What follows is a table of bulk modulus, longitudinal speed of sound, Young's modulus and Debye temperature for 10 crystals that contain calcium, computed with MACE-MPA-0 in MACE 0.3.16.

| crystal | structure | bulk modulus (GPa) | longitudinal speed of sound (km/s) | Young's modulus (GPa) | elastic Debye temperature (K) |
|---|---|---|---|---|---|
| SrCaSn2O6 | Fm-3m | 146 | 6.79 | 213 | 537.8 |
| CaMg3CdO5 | Imm2 | 130 | 7.21 | 189 | 604.8 |
| CaMg2WO6 | P2_1/c | 120 | 6.37 | 166 | 517.8 |
| Ca3MnO4 | Pm-3m | 112 | 7.63 | 187 | 631.7 |
| Ca3ZnO4 | Pm-3m | 111 | 7.21 | 173 | 589.0 |
| CaZn2CdO4 | P3m1 | 97 | 5.08 | 57 | 279.9 |
| CaHfSi2 | Amm2 | 95 | 5.50 | 153 | 398.8 |
| Ca3CdC4O12 | P-1 | 75 | 6.11 | 79 | 444.9 |
| Ca3SnO | Pm-3m | 61 | 5.72 | 107 | 401.9 |
| CsCaI3 | Cmcm | 13 | 2.35 | 17 | 118.8 |

The bulk modulus and the Young's modulus mostly move together in this table, with a higher bulk modulus usually meaning a higher Young's modulus. An example that does not fit is CaZn2CdO4, whose bulk modulus of 97 GPa is higher than the 61 GPa of Ca3SnO, while its Young's modulus, at 57 GPa, is lower than the 107 GPa of Ca3SnO. SrCaSn2O6 has the highest Young's modulus in the table, at 213 GPa. The lowest Young's modulus belongs to CsCaI3, at 17 GPa.